For 16 crystals that contain nitrogen, we calculated the density of states near the Fermi level and mean nearest-neighbour distance with r2SCAN in VASP 6.6.1, and the results are listed in the table. Do not confuse the mean atomic mass with the calculated values. It is taken from the formula.

| crystal | DOS within 0.2 eV of the Fermi level (states/eV per atom) | mean nearest-neighbour distance (Å) | mean atomic mass (u) |
|---|---|---|---|
| Al2AsN (P4/mmm) | 0.118 | 2.3570 | 35.72 |
| Zr4HfN5 (R-3m) | 0.315 | 2.2732 | 61.34 |
| Zr4HfN5 (I4/mmm) | 0.318 | 2.2711 | 61.34 |
| Zr4TiN5 (R-3m) | 0.346 | 2.2520 | 48.28 |
| Zr2HfNbN4 (R3m) | 0.348 | 2.2471 | 63.73 |
| Zr4TiN5 (Immm) | 0.351 | 2.2404 | 48.28 |
| Hf2Nb2CN3 (R-3m) | 0.326 | 2.2320 | 74.60 |
| TaNbN2 (Imm2) | 0.041 | 2.2225 | 75.47 |
| TaWN2 (Imm2) | 0.337 | 2.1980 | 98.20 |
| TaMoCN (P3m1) | 0.252 | 2.1932 | 75.73 |
| Ti2TaN3 (R32) | 0.749 | 2.1683 | 53.12 |
| HfTiN2 (Pmmn) | 0.350 | 2.1619 | 63.59 |
| TaNb3VN5 (R3m) | 0.538 | 2.1562 | 58.06 |
| Nb3Ru2N5 (R-3m) | 0.293 | 2.1491 | 55.09 |
| TaAl2N3O (Immm) | 0.186 | 1.8473 | 41.85 |
| HgNO3 (R3m) | 0.246 | 1.5652 | 52.52 |

The mean atomic mass and the density of states near the Fermi level of these crystals do not follow each other in any clear way. Averaged over the 4 crystals that contain titanium, the density of states near the Fermi level is 0.449 states/eV per atom, compared with 0.277 states/eV per atom for the remaining ones. The highest density of states near the Fermi level in the table belongs to Ti2TaN3, at 0.749 states/eV per atom, and the lowest to TaNbN2, at 0.041 states/eV per atom.

Not every crystal in this list is necessarily one that can be made. Calculations like these do not decide that, and some of the crystals exist only on paper.